Calculations with PBE, carried out in CP2K, provide the maximum atomic spin moment and maximum gap near the Fermi level of the 12 point defects in crystals that contain zirconium listed in the table below. Prior to these calculations, the crystal structures were relaxed with PBEsol.

| crystal | crystal structure | defect | max. spin moment of an atom (μB) | max. gap near the Fermi level (eV) |
|---|---|---|---|---|
| ZrSiC2 | P6_3mc | 25% Sc, +1% biaxial strain in the (0001) plane | 0.566 | 0.7 |
| ZrTiPb2O6 | I4mm | V-doped, cell of 40 atoms | 1.006 | 1.0 |
| ZrPbS2F2 | – | Zr-on-Pb antisite, sheet, cell of 24 atoms | 1.487 | 1.5 |
| ZrTi2Pb3O9 | Pmm2 | Ti vacancy, cell of 29 atoms | 0.000 | 2.0 |
| Ba2ZrTiO6 | Fm-3m | Ba vacancy, cell of 39 atoms | 0.000 | 2.5 |
| ZrHfO4 | P2_1/m | Bi-doped, cell of 24 atoms | 0.246 | 2.8 |
| Li8ZrO6 | R-3 | 16.7% N | 0.876 | 3.2 |
| ZrO2 | P4_2/nmc | Zr vacancy, cell of 47 atoms | 0.727 | 3.3 |
| ZrHf3O8 | Pmm2 | 3.12% N | 0.705 | 3.5 |
| ZrSi3O8 | C2 | N-doped, cell of 24 atoms | 0.908 | 3.5 |
| Zr3HfO8 | I-42m | Ta-doped, cell of 24 atoms | 0.886 | 3.9 |
| Zr3GeO8 | I-42m | Zr vacancy (8-fold site), cell of 47 atoms | 0.000 | 4.1 |

There is no evident relation in this table between the maximum atomic spin moment of a crystal and its maximum gap near the Fermi level.